# Computed outward shift of the neighbours and maximum shift of a host atom for a set of point defects in crystals that contain germanium

Here you find 10 point defects in crystals that contain germanium with their outward shift of the neighbours and maximum shift of a host atom, each calculated with GFN1-xTB in tblite.

| crystal | crystal structure | defect | mean outward shift of neighbours (Å) | max. shift of a host atom (Å) |
|---|---|---|---|---|
| Ge7Sn | R3m | Sn-on-Ge antisite (site 6 of 7), cell of 32 atoms | 0.1 | 0.15 |
| SiGe | Imm2 | Si-on-Ge antisite (next to 2 Ge and 2 Si), −1% biaxial strain in the (001) plane, cell of 32 atoms | 0.0 | 0.05 |
| Si3Ge13 | Cm | Si vacancy (site 3 of 3), cell of 31 atoms | −0.1 | 0.13 |
| Si2GeSn | Pmm2 | Si vacancy (next to 4 Sn), cell of 23 atoms | −0.7 | 0.75 |
| Ge5Sn3 | R3m | Sn vacancy (site 1 of 3), cell of 31 atoms | −0.3 | 0.45 |
| SiGe4Sn | Cm | Ge-on-Sn antisite (next to 2 Ge and 2 Si), cell of 36 atoms | −0.2 | 0.18 |
| Ge | I4_1/amd | Ge vacancy, +1% biaxial strain in the (001) plane, cell of 31 atoms | −0.1 | 0.12 |
| Si2Ge3Sn | Imm2 | Si-on-Sn antisite, cell of 30 atoms | −0.2 | 0.20 |
| Si3Ge2 | Imm2 | Ge vacancy (site 4 of 4), cell of 29 atoms | −0.1 | 0.16 |
| SiGe5 | R3 | Ge vacancy (site 6 of 6), cell of 23 atoms | −0.1 | 0.13 |

The maximum shift of a host atom is largest for the Si vacancy in Si2GeSn, at 0.75 Å, and smallest for the Si-on-Ge antisite in SiGe, at 0.05 Å. As the maximum shift of a host atom rises, the outward shift of the neighbours tends to fall. Compare the Sn-on-Ge antisite in Ge7Sn and the Ge vacancy in Ge: the maximum shift of a host atom is 0.15 Å for the Sn-on-Ge antisite in Ge7Sn and 0.12 Å for the Ge vacancy in Ge, while the outward shift of the neighbours is 0.1 Å and −0.1 Å. So the Sn-on-Ge antisite in Ge7Sn has the larger maximum shift of a host atom but a larger outward shift of the neighbours. Averaged over the 5 crystals that contain tin, the maximum shift of a host atom comes to 0.35 Å. The other crystals give a mean of 0.12 Å.